Density and band gap across crystals of space group P-6m2 that contain oxygen

Let's look at 13 crystals of space group P-6m2 that contain oxygen. We use VASP with PBEsol to calculate their density and band gap, and the table sums them up.

```
crystal	density (g/cm³)	band gap (eV)
HfAg2PbO4	8.496	0.00
ZnGa2SnO6	6.040	0.00
Zr2PbO3	8.441	0.00
Sc2MoN2O2	4.899	0.00
LiNbO2	5.532	0.00
Sc2ZnSnO6	5.101	0.37
Ga2CuAgO4	6.803	0.43
SrPt2PbO6	9.263	0.93
SrCaPt2O6	7.567	1.51
LiO	2.323	1.64
ScAlIn2O6	5.555	2.18
SrHf2PbO6	8.230	2.50
La2ScAlO6	5.256	3.19
```

Of all these crystals, LiO shows the lowest density at 2.323 g/cm³, while SrPt2PbO6 reaches 9.263 g/cm³, the highest density here. If we plot band gap against density for these crystals, we get no clear pattern.

Keep in mind that PBEsol usually underestimates band gaps compared with measurements.